Crystals of space group P-3m1 compared by formation energy, mean nearest-neighbour distance and density

The table lists the formation energy, mean nearest-neighbour distance and density of 19 crystals of space group P-3m1, calculated with PBEsol in VASP. The mean atomic mass follows directly from the formula and is not a calculated value.

| crystal | mean atomic mass (u) | formation energy (eV/atom) | mean nearest-neighbour distance (Å) | density (g/cm³) |
|---|---|---|---|---|
| Cs2RbI3 | 122.0 | -1.6720 | 3.843 | 4.546 |
| Ba3Zn2Cd | 109.2 | -0.1872 | 3.482 | 5.457 |
| BaCaLi2Sb2 | 72.5 | -0.9758 | 2.981 | 4.457 |
| AlIn2Sb3 | 103.7 | 0.0125 | 2.925 | 6.611 |
| InAu3Ge4 | 124.5 | 0.0569 | 2.702 | 10.040 |
| MnZnSe2 | 69.6 | -0.3332 | 2.651 | 6.171 |
| La2Zn3Ni2Pd2Ge3 | 85.2 | -0.5272 | 2.648 | 8.285 |
| Mn3Zn2Au | 82.1 | 0.1344 | 2.593 | 9.668 |
| Zr4In2CN | 77.6 | -1.0159 | 2.478 | 7.353 |
| Ni2RuGe6 | 72.7 | -0.1848 | 2.462 | 7.695 |
| SiGe2 | 57.8 | 0.0091 | 2.396 | 4.410 |
| YInN2 | 57.9 | -0.8737 | 2.372 | 7.161 |
| BaAl2C2 | 43.1 | -0.0152 | 2.267 | 4.767 |
| Zr7WN8 | 58.4 | -1.4163 | 2.266 | 8.137 |
| Zr2MoN3 | 53.4 | -1.4104 | 2.218 | 7.982 |
| ZrRuN2 | 55.1 | -0.5439 | 2.184 | 8.496 |
| Ta4CN3 | 97.2 | -0.9888 | 2.182 | 14.953 |
| Ba3CaNb2O9 | 52.1 | -3.0695 | 2.173 | 5.939 |
| Ti2MnFe9N3 | 46.4 | -0.3073 | 1.994 | 7.615 |

Crystals with a larger mean nearest-neighbour distance mostly have a higher mean atomic mass. MnZnSe2 and Ta4CN3 go against it. Although the mean nearest-neighbour distance of MnZnSe2 (2.651 Å) is larger than that of Ta4CN3 (2.182 Å), its mean atomic mass (69.6 u) is lower than the 97.2 u of Ta4CN3. The tendency fails for BaCaLi2Sb2 and La2Zn3Ni2Pd2Ge3 too. With 2.981 Å against 2.648 Å, the mean nearest-neighbour distance of BaCaLi2Sb2 is larger, yet its mean atomic mass, 72.5 u, is lower than the 85.2 u found for La2Zn3Ni2Pd2Ge3. The mean nearest-neighbour distance ranges from 1.994 Å for Ti2MnFe9N3 to 3.843 Å for Cs2RbI3. Calculations of this kind do not establish that all these crystals can be made, and some are known only on paper.